For 6 point defects in crystals that contain yttrium we ran PBEsol calculations in Quantum ESPRESSO 7.5. The table shows the resulting density of states near the Fermi level and defect formation energy.

| crystal | crystal structure | defect | DOS within 0.4 eV of the Fermi level (states/eV per atom) | defect formation energy (eV) |
|---|---|---|---|---|
| YRu3B2 | P6/mmm | Y vacancy, cell of 35 atoms | 0.81 | 4.5 |
| Y2CuAuSb4 | P-4m2 | Y-on-Cu antisite, cell of 32 atoms | 0.27 | -0.6 |
| Y2Pd2Pb | P4/mbm | Pd interstitial, cell of 31 atoms | 0.53 | 0.6 |
| Y3Au2 | P4/mbm | Y vacancy (14-fold site), cell of 29 atoms | 1.02 | 0.4 |
| YScFe4 | F-43m | Fe vacancy, cell of 23 atoms | 1.02 | 2.5 |
| Y3Si2I | P-3m1 | Si interstitial, cell of 25 atoms | 0.35 | 0.1 |

If you compare pairs of crystals, the one with the higher defect formation energy mostly also has the higher density of states near the Fermi level. Compare the Y vacancy in YRu3B2 with the Y vacancy in Y3Au2: the Y vacancy in YRu3B2 has a higher defect formation energy (4.5 eV versus 0.4 eV), and still its density of states near the Fermi level of 0.81 states/eV per atom is lower than the 1.02 states/eV per atom of the Y vacancy in Y3Au2. The Y vacancy in YRu3B2 comes out on top in defect formation energy, at 4.5 eV, while the Y-on-Cu antisite in Y2CuAuSb4 sits at the bottom with -0.6 eV. The defects are neutral, and their energies are for atoms exchanged with the pure elements.